In the table, 8 crystals of three elements appear with their minimum direct gap, effective hole mass and effective electron mass. Each value was calculated with TPSS in VASP. All crystal structures had been relaxed beforehand with PBE.

```
crystal           minimum direct gap (eV)  hole mass (mₑ)  electron mass (mₑ)
Si14GeSn (P-4m2)                      0.4             0.2                0.27
SiSnSe4 (P2)                          1.1             1.1                1.28
La4Hf3O12 (R-3)                       4.4             1.2                1.72
Ta3SbO10 (Pm)                         2.4             2.3                0.96
MgGeO3 (C2/c)                         2.6             2.1                0.34
Si2P2O (Cmc2_1)                       1.9             0.9                0.46
B5Sb3As2 (R3m)                        0.8             0.2                0.31
CdPbSe2 (P3m1)                        1.7             0.7                0.38
```

Reading down the column, we found the largest minimum direct gap for La4Hf3O12 (4.4 eV) and the smallest minimum direct gap for Si14GeSn (0.4 eV). As a rule, though not without exceptions, the crystals with the larger minimum direct gap were also those with the larger effective hole mass.

One exception was La4Hf3O12. Its minimum direct gap of 4.4 eV was larger than the 2.4 eV of Ta3SbO10, but its effective hole mass of 1.2 mₑ was smaller than the 2.3 mₑ of Ta3SbO10. For the 4 entries that contain oxygen, the mean minimum direct gap came to 2.8 eV, whereas the other entries gave 1.0 eV.